I used FLEUR with PBEsol to calculate the Fermi velocity and density of states near the Fermi level of 6 crystals of the NiAs type, and the table lists the results. All structures had first been relaxed using r2SCAN. The mean atomic mass in the table is not a result of the calculations but follows from the chemical formula.

```
crystal  mean Fermi velocity (×10⁵ m/s)  mean atomic mass (u)  DOS within 0.2 eV of the Fermi level (states/eV per atom)
NbRh                              4.222                 97.91                                                       0.79
NiS                               3.552                 45.38                                                       0.65
NiSe                              4.372                 68.83                                                       0.63
NiTe                              4.939                 93.15                                                       0.61
FeTe                              2.602                 91.72                                                       1.13
CoP                               5.045                 44.95                                                       0.55
```

Crystals with a higher Fermi velocity mostly have a lower density of states near the Fermi level. NbRh does not fit this tendency: its Fermi velocity is higher than that of NiS (4.222 ×10⁵ m/s against 3.552 ×10⁵ m/s), yet its density of states near the Fermi level is higher (0.79 states/eV per atom against 0.65 states/eV per atom). At 5.045 ×10⁵ m/s, the Fermi velocity of CoP is the highest in the set. The lowest Fermi velocity belongs to FeTe, with 2.602 ×10⁵ m/s.